Shear modulus, mean nearest-neighbour distance, bulk modulus and Poisson's ratio across crystals of four elements

This table covers 6 crystals of four elements. It shows shear modulus, mean nearest-neighbour distance, bulk modulus and Poisson's ratio. These were computed with HISS+SOC, using the unnamed plane-wave code.

```
crystal      structure  shear modulus (GPa)  mean nearest-neighbour distance (Å)  bulk modulus (GPa)  Poisson's ratio
Li2Ga2Se3S          C2                 22.2                                2.361                44.4            0.285
LiGaSeS     I2_12_12_1                 23.6                                2.348                46.5            0.283
Li2Ga2SeS3          C2                 24.7                                2.322                48.9            0.284
Li2TaNbSe6          R3                 27.1                                2.454                49.5            0.269
Ga4GeSb2Te       I-42m                 38.0                                2.526                57.8            0.230
Al4GeSb2Te       I-42m                 35.0                                2.542                59.1            0.253
```

Bulk modulus and shear modulus tend to go together. Where the bulk modulus is higher, the shear modulus is usually higher too. Al4GeSb2Te and Ga4GeSb2Te are one exception. The bulk modulus of Al4GeSb2Te is higher (59.1 GPa against 57.8 GPa). But its shear modulus is lower (35.0 GPa against 38.0 GPa). For the 3 crystals that contain sulfur, the mean bulk modulus comes to 46.6 GPa. For all other crystals, it comes to 55.5 GPa.